We start from 13 films with (010) faces that contain silicon. For each of them the table gives the surface energy and mean nearest-neighbour distance, calculated at the MACE-MPA-0 level with MACE.

```
crystal,crystal structure,film,surface energy (J/m²),mean nearest-neighbour distance (Å)
Nb3WSi8(010),Immm,12.2 Å,2.01,2.6111
NiPdSi2(010),Pmc2_1,17.5 Å,1.66,2.3479
VWSi4(010),Cmmm,3.9 Å,2.13,2.4631
VCo2NiSi2(010),P2_1/m,5.3 Å,2.35,2.3048
NiIrSi2(010),Pmc2_1,11.9 Å,2.41,2.3155
NiPdSiGe(010),Pmc2_1,5.9 Å,1.44,2.3855
ZrSi3O8(010),Cmmm,9.4 Å,0.83,1.7887
ZnSiN2(010),Pna2_1,9.4 Å,2.05,1.7913
Ba2SiGe(010),Amm2,10.0 Å,0.62,2.9501
CoPtSi2(010),Pmc2_1,5.9 Å,1.81,2.2529
YbZrSi2(010),Amm2,8.2 Å,1.50,2.6271
CoCuSi2(010),Pmc2_1,16.9 Å,1.43,2.2942
ScNbSi2(010),Pmc2_1,5.2 Å,1.79,2.5072
```

The surface energy does not follow the mean nearest-neighbour distance in any recognisable way in this set. The surface energy ranges from 0.62 J/m² for Ba2SiGe(010) to 2.41 J/m² for NiIrSi2(010). Although NiIrSi2(010) and CoCuSi2(010) agree closely in mean nearest-neighbour distance (2.3155 Å and 2.2942 Å), the surface energy of NiIrSi2(010) is 2.41 J/m² and that of CoCuSi2(010) is 1.43 J/m².